## Crystals of space group Pmm2 and their calculated band gaps

The band gaps of the 7 crystals of space group Pmm2 in the following table are calculated values, obtained with HSE03 as implemented in VASP. The calculations start from structures that had already been relaxed with PBEsol. The column of mean atomic masses is taken from the formulas and does not come from the calculations. These results say nothing about whether each of the crystals can be made, and several exist only on paper.

```json
[
  {"crystal": "KLiTa2O6", "mean atomic mass (u)": 50, "band gap (eV)": 3.29},
  {"crystal": "GaInAsP", "mean atomic mass (u)": 73, "band gap (eV)": 0.98},
  {"crystal": "BaTi2PbO6", "mean atomic mass (u)": 54, "band gap (eV)": 2.79},
  {"crystal": "Zr3TiSe8", "mean atomic mass (u)": 79, "band gap (eV)": 0.85},
  {"crystal": "Zr3TiO8", "mean atomic mass (u)": 37, "band gap (eV)": 3.99},
  {"crystal": "Zr3TiS8", "mean atomic mass (u)": 48, "band gap (eV)": 1.57},
  {"crystal": "InBSbP", "mean atomic mass (u)": 70, "band gap (eV)": 0.00}
]
```

Of all the crystals in the table, Zr3TiO8 shows the largest band gap (3.99 eV) and InBSbP the smallest (0.00 eV). The mean atomic mass and the band gap tend to move in opposite directions: where the mean atomic mass is higher, the band gap is mostly smaller. KLiTa2O6 and Zr3TiS8 go against this: KLiTa2O6 has the higher mean atomic mass of the two (50 u against 48 u), yet its band gap is larger (3.29 eV against 1.57 eV). The 3 crystals that contain oxygen have a mean band gap of 3.36 eV, while the remaining ones average 0.85 eV. In the series Zr3TiO8 3.99 eV, Zr3TiS8 1.57 eV, Zr3TiSe8 0.85 eV, each step down the group brings a decrease in the band gap.